Here we have 7 crystals that contain germanium. For each one, the reflectance at 589 nm, extinction coefficient at 193 nm and refractive index at 193 nm were calculated with r2SCAN (shifted to the G0W0@HSE06 gap) in VASP.

```
crystal,reflectance at 589 nm (%),extinction coefficient at 193 nm,refractive index at 193 nm
ZrGe2SnO6 (P4/mmm),22,1.803,1.23
Ge2PN3 (P2_1),26,1.719,2.49
Ge3Te2Se (I4/mmm),75,1.211,1.32
GeSnO4 (I-4),5,0.013,1.88
TiGeO4 (I-4),4,0.000,1.68
GeCO4 (I-4),5,0.000,1.72
SiGeO4 (I-4),3,0.000,1.53
```

Sorting by extinction coefficient at 193 nm does not sort the refractive index at 193 nm. The two look unrelated in this set of crystals. Ge2PN3 has the highest refractive index at 193 nm here, 2.49. ZrGe2SnO6 has the lowest, 1.23.